Results: minimum direct gaps of crystals of space group R3m

This page collects the minimum direct gaps of 7 crystals of space group R3m, as calculated with PBEsol in CP2K. For the structures, we used geometries relaxed with LDA. No calculation is needed for the mean atomic mass, which is fixed by the chemical formula.

```
crystal     minimum direct gap (eV)  mean atomic mass (u)
SiC                             2.7                    20
Al3GaAsP3                       1.7                    40
ScZnInO4                        1.8                    41
InGaZnO4                        1.2                    45
AlGa4P5                         1.8                    46
Al2Ga2As3P                      1.2                    56
AlGa4As3P2                      0.9                    59
```

In this set, AlGa4As3P2 has the smallest minimum direct gap, at 0.9 eV, and SiC the largest minimum direct gap, at 2.7 eV. A larger minimum direct gap tends to go with a lower mean atomic mass, although not in every case.

This does not hold for AlGa4P5 and Al3GaAsP3. The minimum direct gap of AlGa4P5 is larger (1.8 eV against 1.7 eV), but its mean atomic mass of 46 u is higher than the 40 u of Al3GaAsP3. Averaged over the 3 entries that contain arsenic, the minimum direct gap comes to 1.3 eV, against 1.9 eV for the remaining crystals.

These results say nothing about whether every crystal here can actually be made. Some are known only from calculations.